## Ionisation energy, minimum direct gap, mean nearest-neighbour distance and in-plane Young's modulus of sheets that contain selenium

The table lists ionisation energy, minimum direct gap, mean nearest-neighbour distance and in-plane Young's modulus for 7 sheets that contain selenium, calculated with r2SCAN in the unnamed plane-wave code.

| crystal | ionisation energy (eV) | minimum direct gap (eV) | mean nearest-neighbour distance (Å) | in-plane Young's modulus (N/m) |
|---|---|---|---|---|
| La2Se2O | 4.9 | 0.6 | 2.652 | 163.6 |
| Bi2Se2O | 5.3 | 1.2 | 2.582 | 168.9 |
| Y2Se2O | 4.8 | 0.5 | 2.508 | 205.9 |
| HfSe2 | 5.9 | 1.8 | 2.675 | 73.5 |
| ZnGa2Se4 | 5.0 | 1.1 | 2.410 | 107.9 |
| WSe2 | 5.3 | 1.6 | 2.534 | 124.1 |
| InSe | 6.2 | 2.0 | 2.651 | 53.0 |

Minimum direct gap tends to be larger where ionisation energy is higher. Ionisation energy is highest for InSe (6.2 eV) and lowest for Y2Se2O (4.8 eV). Crystals that contain oxygen (3 of them) average 5.0 eV in ionisation energy. The others average 5.6 eV.